Computed minimum direct gaps for crystals of two elements

We calculate the minimum direct gaps of 9 crystals of two elements with LDA, using ABINIT 10.8.3, and collect the values in the table below. Before these calculations, we relax all crystal structures with HSE06+D3. The formula alone fixes the mean atomic mass, so this column is not a calculated result.

```
crystal  structure  mean atomic mass (u)  minimum direct gap (eV)
CO2         rutile                  14.7                    6.740
SO2           Aea2                  21.4                    3.459
RuO4          C2/c                  33.0                    2.724
GeCl3          R-3                  44.7                    3.366
ZrS2     CdI2 type                  51.8                    1.549
MoS2      P6_3/mmc                  53.4                    1.734
GaSe           R3m                  74.3                    0.755
HfS2     CdI2 type                  80.9                    1.770
WS2            R3m                  82.7                    1.905
```

- The largest minimum direct gap belongs to CO2 (6.740 eV), the smallest to GaSe (0.755 eV).
- Where the minimum direct gap is larger, the mean atomic mass is mostly lower.
- The tendency does not hold between WS2 and ZrS2: the minimum direct gap is 1.905 eV for WS2 and 1.549 eV for ZrS2, but the mean atomic mass is 82.7 u for WS2 and 51.8 u for ZrS2, so WS2 has the higher mean atomic mass.
- The 3 crystals that contain oxygen have a mean minimum direct gap of 4.308 eV, the others a mean of 1.847 eV.